These are calculated values, not measured ones: density, Fermi velocity, density of states near the Fermi level and mean nearest-neighbour distance for 13 crystals that contain calcium, computed with PBE using VASP.

\begin{tabular}{lrrrr}
\hline
crystal & density (g/cm³) & mean Fermi velocity (×10⁵ m/s) & DOS within 0.2 eV of the Fermi level (states/eV per atom) & mean nearest-neighbour distance (Å) \\
\hline
CaNiSO (Pmmm) & 3.63 & 3.55 & 0.56 & 2.197 \\
CaSi (zinc blende) & 1.44 & 1.23 & 3.31 & 2.947 \\
CaGe2 (I4/mmm) & 4.59 & 8.65 & 0.44 & 2.866 \\
CaCuTeO (Pmmm) & 4.42 & 3.71 & 0.47 & 2.394 \\
CaHfPN (R3m) & 6.57 & 5.49 & 0.16 & 2.447 \\
CaGe (Cmcm) & 3.72 & 4.23 & 0.43 & 2.868 \\
CaLa2Hf (P-3m1) & 6.16 & 2.64 & 1.28 & 3.418 \\
CaTl (CsCl type) & 6.82 & 8.96 & 0.52 & 3.381 \\
CaSi (Cmcm) & 2.38 & 3.73 & 0.45 & 2.768 \\
CaTiPN (R3m) & 3.66 & 5.03 & 0.25 & 2.338 \\
CaLa2Ti (P-3m1) & 4.67 & 2.27 & 1.51 & 3.320 \\
Ca2ZnSn (Amm2) & 3.83 & 4.35 & 0.61 & 3.042 \\
CaCoSO (Pmmm) & 3.65 & 3.16 & 0.70 & 2.193 \\
\hline
\end{tabular}

There is a tendency for the density of states near the Fermi level to be lower where the Fermi velocity is higher. An exception to this is CaTl compared with CaGe. Its Fermi velocity is higher (8.96 ×10⁵ m/s against 4.23 ×10⁵ m/s), and still its density of states near the Fermi level (0.52 states/eV per atom) is higher than that of CaGe (0.43 states/eV per atom). CaHfPN sits at the low end with a density of states near the Fermi level of 0.16 states/eV per atom, and CaSi (zinc blende) at the high end with 3.31 states/eV per atom.

Not all of these crystals are necessarily possible to make, and calculations like these cannot decide that. Some exist only on paper.